# Crystals of space group I-4m2 that contain antimony: density and volume per atom

Below are 17 crystals of space group I-4m2 that contain antimony. We calculated their density and volume per atom with r2SCAN, using GPAW 26.7.0. The mean atomic mass is not a calculated result. It follows from the formula.

```
crystal     density (g/cm³)  volume per atom (Å³)  mean atomic mass (u)
GeBiSbTe4              6.61                 32.78                130.54
GaIn2Sb3               5.61                 32.77                110.77
AlIn2Sb2As             5.17                 30.76                 95.84
GaIn2Sb2As             5.59                 30.60                102.97
In3SbAs2               5.59                 30.49                102.68
AlIn2Sb2P              4.94                 29.77                 88.52
AlGa2Sb3               5.08                 28.98                 88.62
GaInSbAs               5.53                 28.61                 95.31
InSb                   7.15                 27.48                118.29
Al2GaSb2As             4.54                 26.92                 73.69
Ga2InSbAs2             5.47                 26.60                 87.64
GeSb2Se4               5.77                 26.00                 90.29
AgSbTeSe               7.01                 25.85                109.05
AlSb2As2N              5.07                 23.69                 72.39
GaSb                   6.82                 23.29                 95.74
GeSb2S4                4.59                 22.95                 63.48
Ga2BSbAs2              5.47                 21.35                 70.31
```

GeBiSbTe4 has the largest volume per atom in the table, with 32.78 Å³. Ga2BSbAs2 has the smallest volume per atom, with 21.35 Å³. Compare the mean atomic mass and volume per atom columns. Mostly, where the mean atomic mass is higher, the volume per atom is larger too. Compare AgSbTeSe (mean atomic mass 109.05 u, volume per atom 25.85 Å³) with AlIn2Sb2P (mean atomic mass 88.52 u, volume per atom 29.77 Å³). AgSbTeSe has the higher mean atomic mass, yet the smaller volume per atom. Some of these crystals are known only on paper. These calculations do not tell us which ones can be made.